Calculated effective hole mass and minimum direct gap of crystals that contain antimony

The following effective hole mass and minimum direct gap of 15 crystals that contain antimony come from calculations I ran in VASP with r2SCAN+rVV10. The crystal structures were relaxed beforehand with PBE+D3(BJ). Unlike the other columns, the mean atomic mass is fixed by the formula.

| crystal | structure | hole mass (mₑ) | mean atomic mass (u) | minimum direct gap (eV) |
|---|---|---|---|---|
| TaMo2SbO11 | R3m | 2.41 | 45 | 3.36 |
| BiSbI6 | R3 | 1.35 | 137 | 2.39 |
| SnSb2O6 | R3 | 2.48 | 51 | 2.30 |
| SbI3 | R-3 | 1.34 | 126 | 2.23 |
| TaSbCl8 | P2 | 1.82 | 59 | 2.21 |
| BiSbS2I2 | Pmn2_1 | 0.56 | 108 | 1.91 |
| InSbTeSe2 | R3m | 0.47 | 104 | 1.10 |
| InBi2SbS6 | R3m | 0.57 | 85 | 0.84 |
| ScSb3Te4Se2 | Pm | 0.14 | 108 | 0.77 |
| InB5Sb3N3 | C2 | 0.23 | 48 | 0.73 |
| Sb2Te2S | R3m | 0.12 | 106 | 0.52 |
| BiSb3Te2Se4 | Pm | 0.12 | 115 | 0.44 |
| BiSb3S6 | R3m | 0.30 | 77 | 0.42 |
| SbAsTeSe2 | R3m | 0.10 | 96 | 0.41 |
| YSb3Te6 | R3m | 0.09 | 122 | 0.36 |

Of all entries, TaMo2SbO11 shows the largest minimum direct gap (3.36 eV) and YSb3Te6 the smallest (0.36 eV). On the whole, the effective hole mass rises with the minimum direct gap, though not for every pair. ScSb3Te4Se2 and BiSb3S6 go against this: ScSb3Te4Se2 has the larger minimum direct gap of the two (0.77 eV against 0.42 eV), yet its effective hole mass is smaller (0.14 mₑ against 0.30 mₑ).